# Results: formation energy and density of states near the Fermi level of crystals of space group C2/m that contain arsenic

For 8 crystals of space group C2/m that contain arsenic, the formation energy and density of states near the Fermi level were computed with PBEsol using GPAW, and the results are collected in the following table. The column of mean atomic mass is given for reference and follows from the formula alone.

| crystal | mean atomic mass (u) | formation energy (eV/atom) | DOS within 0.2 eV of the Fermi level (states/eV per atom) |
|---|---|---|---|
| SrCaNi4As4 | 66 | −0.6921 | 0.514 |
| NbAsP | 66 | −0.6919 | 0.128 |
| CsSrFe4As4 | 74 | −0.3858 | 0.802 |
| BaNi2As2 | 81 | −0.6775 | 0.699 |
| MoAs2 | 82 | −0.3151 | 0.346 |
| BiAs6 | 94 | 0.1034 | 0.458 |
| SrLaPd4As4 | 95 | −0.8564 | 0.382 |
| WAs2 | 111 | −0.1209 | 0.390 |

Of the crystals listed, CsSrFe4As4 has the highest density of states near the Fermi level, 0.802 states/eV per atom, and NbAsP has the lowest density of states near the Fermi level, 0.128 states/eV per atom. For the crystals listed here, the mean atomic mass and the density of states near the Fermi level appear to be unrelated. For BaNi2As2 and MoAs2, the mean atomic masses agree closely (81 u and 82 u), while the density of states near the Fermi level is 0.699 states/eV per atom for the first and 0.346 states/eV per atom for the second.